Calculated values of the maximum atomic spin moment, lattice parameter a and formation energy for 11 crystals of space group Im-3 are collected in the table. The calculations used PBE+U in VASP 6.6.1.

```
crystal	max. spin moment of an atom (μB)	a (Å)	formation energy (eV/atom)
Eu12Zn6Ge	6.8	10.82	-0.19
Eu12Rh6Pb	6.8	10.52	-0.28
NaMn3Fe4O12	4.2	7.47	-1.72
BaMn3Ni4O12	3.9	7.48	-1.54
LiMn4Co3O12	3.6	7.34	-1.64
YMn4Ni3O12	3.4	7.37	-1.90
Cr7AgO12	3.0	7.46	-1.94
LiCr4Co3O12	2.8	7.34	-1.81
NaCr4Co3O12	2.8	7.36	-1.81
CaV3Rh4O12	1.9	7.60	-1.81
NaTi4Ni3O12	1.7	7.46	-2.57
```

In most cases, a crystal with a larger maximum atomic spin moment also has a higher formation energy. Cr7AgO12 goes against this tendency. Its maximum atomic spin moment is larger than that of CaV3Rh4O12 (3.0 μB against 1.9 μB), yet its formation energy, -1.94 eV/atom, is lower than the -1.81 eV/atom of CaV3Rh4O12.